**Calculated volume per atom, elastic constant C12 and elastic constant C44 for crystals that contain thallium**

Below are calculated volume per atom, elastic constant C12 and elastic constant C44 for 13 crystals that contain thallium. Method: PET-MAD-S 1.6, program: UPET.

```
crystal           structure  volume per atom (Å³)  C12 (GPa)  C44 (GPa)
Tl2IBr               P4/mmm                 35.41          8      11.28
CsTiTlCl6              P3m1                 28.80         11       3.55
TlCl              CsCl type                 28.30         16       8.64
Tl5CuSe8              P-42m                 29.42         23      21.68
TlHgCl3    cubic perovskite                 28.96         24       8.99
AlGaTlSb3              P3m1                 31.80         30      19.08
InTlBi2              P4/mmm                 30.96         33       5.31
Mg2TlCd               F-43m                 23.51         42       4.14
Mg2ZnTl               F-43m                 21.43         49       0.29
TlCuSn2P4               I-4                 23.82         55      46.41
InTl3C3               P-6m2                 20.00         56      14.38
TiTlCuN2              P-4m2                 16.45         94      11.81
InTlN2                 P3m1                 16.53         96      37.21
```

On the whole, elastic constant C12 goes down as volume per atom goes up: where the volume per atom is larger, the elastic constant C12 tends to be lower. Compare AlGaTlSb3 and CsTiTlCl6: AlGaTlSb3 has a volume per atom of 31.80 Å³ and CsTiTlCl6 one of 28.80 Å³, so AlGaTlSb3 has the larger volume per atom. Its elastic constant C12 is higher, though: 30 GPa for AlGaTlSb3, 11 GPa for CsTiTlCl6. Of all the crystals here, TiTlCuN2 has the smallest volume per atom, 16.45 Å³, and Tl2IBr the largest, 35.41 Å³.